The table lists 8 crystals of space group I-4 that contain oxygen. For each, the band gap, transverse speed of sound and volume per atom come from PBEsol calculations run in Quantum ESPRESSO.

| crystal | band gap (eV) | transverse speed of sound (km/s) | volume per atom (Å³) |
|---|---|---|---|
| BNO4 | 6.50 | 5.68 | 8.04 |
| ZrHfGe2O8 | 4.06 | 3.61 | 10.34 |
| BPO4 | 7.34 | 4.66 | 10.65 |
| BAsO4 | 4.39 | 3.39 | 11.61 |
| RbK2TaO8 | 3.22 | 1.89 | 15.39 |
| AlPO4 | 5.76 | 3.13 | 15.49 |
| BaW2PbO8 | 3.63 | 1.77 | 15.65 |
| BeMoO4 | 4.02 | 3.38 | 19.70 |

The volume per atom and the transverse speed of sound mostly run opposite: where the volume per atom is larger, the transverse speed of sound tends to be lower. An exception is BeMoO4: its volume per atom is larger than that of RbK2TaO8 (19.70 Å³ against 15.39 Å³), yet its transverse speed of sound is higher (3.38 km/s against 1.89 km/s). Of the crystals in the table, BNO4 has the highest transverse speed of sound, 5.68 km/s, and BaW2PbO8 the lowest transverse speed of sound, 1.77 km/s.